# Results for films with (100) faces that contain aluminium: work function, mean nearest-neighbour distance and density of states near the Fermi level

The table below lists the work function, mean nearest-neighbour distance and density of states near the Fermi level of 11 films with (100) faces that contain aluminium, all calculated with PBE in SIESTA 5.4.2.

```
crystal         crystal structure                     film  work function (eV)  mean nearest-neighbour distance (Å)  DOS within 0.2 eV of the Fermi level (states/eV per atom)
AlNi4Si3(100)                   –  10 Å, Al at the surface                 3.9                               2.3093                                                       0.49
AlNi2As(100)               Pmn2_1                    5.3 Å                 4.5                               2.3696                                                       0.72
Al3Sn(100)                 I4/mmm                    6.4 Å                 4.0                               2.9730                                                       0.46
AlCo2Ni(100)               I4/mmm                    3.6 Å                 4.2                               2.3933                                                       1.07
Al4CuRh(100)                 I422                    6.0 Å                 4.1                               2.4940                                                       0.61
BaAl4(100)                      –   9 Å, Al at the surface                 3.1                               2.8664                                                       0.51
BaZn2Al2(100)                   –   9 Å, Zn at the surface                 2.0                               2.8025                                                       0.58
AlCoNi3Pt(100)                  –  13 Å, Al at the surface                 4.6                               2.5015                                                       1.15
AlNi3Ge2(100)                   –   8 Å, Al at the surface                 4.0                               2.3774                                                       0.62
BaAl2In2(100)                   –   9 Å, In at the surface                 3.5                               2.9237                                                       0.42
Ti2Al3Ga3(100)                  –   8 Å, Al at the surface                 4.1                               2.7053                                                       0.73
```

The largest work function in the table belongs to AlCoNi3Pt(100) (4.6 eV), the smallest work function to BaZn2Al2(100) (2.0 eV). There is a rough trend that the work function is larger where the density of states near the Fermi level is higher. BaZn2Al2(100) and Al3Sn(100) do not follow this. The density of states near the Fermi level of BaZn2Al2(100) is higher (0.58 states/eV per atom versus 0.46 states/eV per atom), but its work function of 2.0 eV is smaller than the 4.0 eV of Al3Sn(100). Crystals that contain barium (3 of them) have a mean work function of 2.9 eV, compared with 4.2 eV for the others.